For 8 crystals of space group Cmmm I have put together the mean nearest-neighbour distance, formation energy and density below. None of these numbers are measured. They come from r2SCAN calculations run in GPAW.

| crystal | mean nearest-neighbour distance (Å) | formation energy (eV/atom) | density (g/cm³) |
|---|---|---|---|
| AgW | 2.677 | 0.72 | 14.7 |
| NbAl3C4 | 2.148 | 0.14 | 4.6 |
| ZnFe5 | 2.485 | 0.01 | 7.9 |
| Ta2Se5 | 2.501 | -0.49 | 6.3 |
| Ta2S5 | 2.376 | -0.79 | 5.0 |
| HfTiN | 2.136 | -1.39 | 9.6 |
| Ti4CN3 | 2.121 | -1.73 | 5.3 |
| Ta2O5 | 1.933 | -3.07 | 7.6 |

There is a tendency for a larger mean nearest-neighbour distance to go with a higher formation energy. It is a tendency, not a strict rule. The tendency does not hold for Ta2Se5 and NbAl3C4. Although Ta2Se5 has a larger mean nearest-neighbour distance (2.501 Å against 2.148 Å), its formation energy (-0.49 eV/atom) is lower than that of NbAl3C4 (0.14 eV/atom). The mean nearest-neighbour distance ranges from 1.933 Å for Ta2O5 up to 2.677 Å for AgW. NbAl3C4 and HfTiN have nearly the same mean nearest-neighbour distance (2.148 Å and 2.136 Å), but their formation energy differs clearly: 0.14 eV/atom against -1.39 eV/atom.